Results for crystals that contain zirconium: Poisson's ratio and volume per atom

This brief records the Poisson's ratio and volume per atom calculated for 11 crystals that contain zirconium. All values came from PBE calculations run in CP2K 2026.2.

```
crystal,structure,Poisson's ratio,volume per atom (Å³)
ZrTiN2,P4/mmm,0.24,11.1
ZrHf3N4,Pm-3m,0.25,11.7
ZrTiC2,P4/mmm,0.21,11.8
ZrN,rock salt,0.25,12.3
ZrGeO4,I-4m2,0.36,13.0
ZrC,rock salt,0.21,13.2
ZrSnO3,cubic perovskite,0.29,14.7
ZrIr3,Cu3Au type,0.26,15.7
CaZrSeO2,P4/mmm,0.26,18.9
ZrPtGe,half-Heusler,0.31,20.0
ZrHg3,Cu3Au type,0.36,22.1
```

Where the Poisson's ratio was higher, the volume per atom was usually larger too. ZrGeO4 and CaZrSeO2 went against this tendency. ZrGeO4 had the higher Poisson's ratio (0.36 against 0.26), yet its volume per atom (13.0 Å³) was smaller than that of CaZrSeO2 (18.9 Å³).